Minimum optical phonon frequency, maximum zone-centre phonon frequency without LO shift and effective hole mass for a set of crystals that contain cadmium

This table holds calculated minimum optical phonon frequency, maximum zone-centre phonon frequency without LO shift and effective hole mass for 6 crystals that contain cadmium. The calculations were done in CP2K 2026.2 at the PBE+D4 level.

\begin{tabular}{lrrrr}
\hline
crystal & structure & min. optical phonon at Γ (cm⁻¹) & max. phonon at Γ, no LO shift (cm⁻¹) & hole mass (mₑ) \\
\hline
CaCdBr4 & P2/m & 48.61 & 226.3 & 1.012 \\
CdS & wurtzite & 37.15 & 295.1 & 0.339 \\
Cd2SeS & P3m1 & 30.15 & 261.5 & 0.253 \\
Zn3CdO4 & Amm2 & 54.58 & 567.2 & 0.241 \\
CdSe & wurtzite & 25.64 & 185.5 & 0.181 \\
CdTe & wurtzite & 21.52 & 146.3 & 0.175 \\
\hline
\end{tabular}

The effective hole mass ranges from 0.175 mₑ for CdTe to 1.012 mₑ for CaCdBr4. On the whole, a larger effective hole mass goes together with a higher minimum optical phonon frequency in this table. Compare CdS with Zn3CdO4. The effective hole mass of CdS is larger (0.339 mₑ against 0.241 mₑ), while its minimum optical phonon frequency is lower (37.15 cm⁻¹ against 54.58 cm⁻¹), contrary to the tendency.